For 7 films with (110) faces, the density of states near the Fermi level, surface energy and work function given below were obtained from optB88-vdW calculations carried out in SIESTA.

| crystal | crystal structure | film | DOS within 0.2 eV of the Fermi level (states/eV per atom) | surface energy (J/m²) | work function (eV) |
|---|---|---|---|---|---|
| NiPtRu2(110) | Pmmm | 4.3 Å | 1.704 | 2.2 | 5.4 |
| CoNiCu(110) | Imm2 | 10.1 Å | 1.179 | 2.1 | 5.1 |
| TiMoSi2(110) | P2_1/m | 9.2 Å | 0.619 | 2.1 | 3.7 |
| ZnCu(110) | CsCl type | 12.3 Å | 0.280 | 1.6 | 4.5 |
| Ni3Sn4(110) | C2/m | 11.4 Å | 0.668 | 1.2 | 4.4 |
| IrTe2(110) | C2/m | 9.3 Å | 0.569 | 1.1 | 5.1 |
| CdAg2(110) | Immm | 9.8 Å | 0.343 | 0.9 | 4.5 |

Among these crystals, NiPtRu2(110) has the highest density of states near the Fermi level (1.704 states/eV per atom) and ZnCu(110) the lowest density of states near the Fermi level (0.280 states/eV per atom). Surface energy and density of states near the Fermi level are positively correlated in this set: crystals whose surface energy is higher mostly have a higher density of states near the Fermi level. One exception concerns ZnCu(110) and IrTe2(110). The surface energy is higher for ZnCu(110) (1.6 J/m²) than for IrTe2(110) (1.1 J/m²), whereas the density of states near the Fermi level is lower for ZnCu(110) (0.280 states/eV per atom) than for IrTe2(110) (0.569 states/eV per atom).